Here you find 14 sheets that contain bismuth with their band gap and ionisation energy, all calculated with LAK using VASP.

```
crystal       band gap (eV)  ionisation energy (eV)
GeBiSbTe3Se           1.035                    5.12
AgBiCl4               2.238                    6.89
Bi2S3                 1.668                    6.83
SrBiS2F               1.399                    5.43
GeBiSbTe4             0.996                    5.16
SrBiTe2F              0.832                    5.43
SrBiSe2F              1.185                    5.47
BiCl3                 3.934                    8.23
Bi2Se3                1.386                    6.32
LiBiCl4               3.381                    7.94
BiBr3                 3.484                    7.65
BiI3                  2.928                    6.83
GeBiSbTe2Se2          1.004                    5.72
SrBiO2F               1.913                    4.81
```

As a rule, where the ionisation energy is higher, the band gap is larger too. Among the exceptions I count GeBiSbTe2Se2 and SrBiO2F. Here the crystal with the higher ionisation energy, GeBiSbTe2Se2 (5.72 eV against 4.81 eV), has the smaller band gap (1.004 eV against 1.913 eV). The ionisation energy ranges from 4.81 eV for SrBiO2F up to 8.23 eV for BiCl3. Averaged over the 3 crystals that contain chlorine, the ionisation energy is 7.69 eV, against 5.89 eV for the rest.